The table below lists the volume per atom and net spin moment per atom of 8 crystals of space group Cm, all calculated with PBE+U in VASP.

```
crystal      volume per atom (Å³)  net moment per atom (μB)
V6Fe4Cu2O17                  14.6                     0.759
MgV4CoO8                     11.2                     0.000
NaV2Cr3O8                    11.4                     0.214
NaNiSn3O8                    13.5                     0.077
K2Na6Mn5O10                  15.8                     0.740
MnCr2Cd2O8                   13.4                     0.538
Nb2VNiO8                     11.6                     0.083
Co2NiPO7                     11.3                     0.000
```

Of all the crystals listed, K2Na6Mn5O10 has the largest volume per atom (15.8 Å³) and MgV4CoO8 the smallest volume per atom (11.2 Å³). A larger net spin moment per atom generally goes with a larger volume per atom here, although individual crystals may not follow it. NaV2Cr3O8 and NaNiSn3O8 do not fit the pattern. The net spin moment per atom of NaV2Cr3O8, 0.214 μB, is larger than that of NaNiSn3O8, 0.077 μB, but its volume per atom is smaller: 11.4 Å³ versus 13.5 Å³.